# Computed band gap and ionisation energy of selected films with (100) faces that contain oxygen

The band gap and ionisation energy given here for 9 films with (100) faces that contain oxygen are calculated values (HSE06@PBE, GPAW). Structural relaxation was carried out beforehand with PBE.

| crystal | crystal structure | film | band gap (eV) | ionisation energy (eV) |
|---|---|---|---|---|
| Na4ZrCO6(100) | C2 | 14.0 Å | 4.39 | 5.71 |
| Mg3ZnO4(100) | I4/mmm | 8.5 Å | 4.02 | 6.26 |
| LiSiNO(100) | Pca2_1 | 10.5 Å | 5.02 | 7.00 |
| HfO2(100) | P4_2/nmc | 3.6 Å | 5.69 | 7.43 |
| InHO2(100) | Pmn2_1 | 16.7 Å | 3.08 | 7.75 |
| CdSnO3(100) | C2/m | 11.6 Å | 2.14 | 8.23 |
| ZrHfO4(100) | Cmmm | 13.8 Å | 5.63 | 8.56 |
| AlGaTeO6(100) | P-42_1m | 4.6 Å | 3.55 | 9.42 |
| CO2(100) | P4_12_12 | 4.1 Å | 6.93 | 9.46 |

CO2(100) has the largest band gap of all entries, 6.93 eV, while CdSnO3(100) has the smallest band gap, 2.14 eV. In this set of crystals, the band gap does not follow the ionisation energy in any clear way. AlGaTeO6(100) and CO2(100) have nearly the same ionisation energy (9.42 eV and 9.46 eV) but clearly different values of band gap (3.55 eV and 6.93 eV).